### Formation energy, band gap, mean nearest-neighbour distance and density of crystals of space group Pnma

For each of 10 crystals of space group Pnma, the formation energy, band gap, mean nearest-neighbour distance and density were calculated with PBEsol in Quantum ESPRESSO and entered in the table below.

```
crystal   formation energy (eV/atom)  band gap (eV)  mean nearest-neighbour distance (Å)  density (g/cm³)
CoWP                           −0.54          0.000                                2.233            12.81
LiFeAsO4                       −1.39          0.000                                1.826             4.34
GaHO2                          −1.67          3.610                                1.387             5.24
CoGe                           −0.25          0.000                                2.313             8.64
CaF2                           −3.93          7.703                                2.299             3.55
PtSi                           −0.73          0.000                                2.421            12.46
Al2SnO5                        −2.44          2.543                                1.811             4.46
MnP                            −0.74          0.000                                2.237             6.45
Al2GeO5                        −2.56          3.774                                1.757             3.89
Al2SiO5                        −3.01          5.071                                1.681             3.23
```

The formation energy ranges from −3.93 eV/atom for CaF2 to −0.25 eV/atom for CoGe. On the whole, the band gap is smaller where the formation energy is higher. An exception is GaHO2: its formation energy is higher than that of Al2SnO5 (−1.67 eV/atom against −2.44 eV/atom), yet its band gap is larger (3.610 eV against 2.543 eV). Replacing one element by the next member down its group raises the formation energy each time (Al2SiO5 −3.01 eV/atom, Al2GeO5 −2.56 eV/atom, Al2SnO5 −2.44 eV/atom). A mean formation energy of −2.67 eV/atom is found for the 3 crystals that contain aluminium, and of −1.32 eV/atom for the rest.

The band gaps from PBEsol are usually lower than measured values.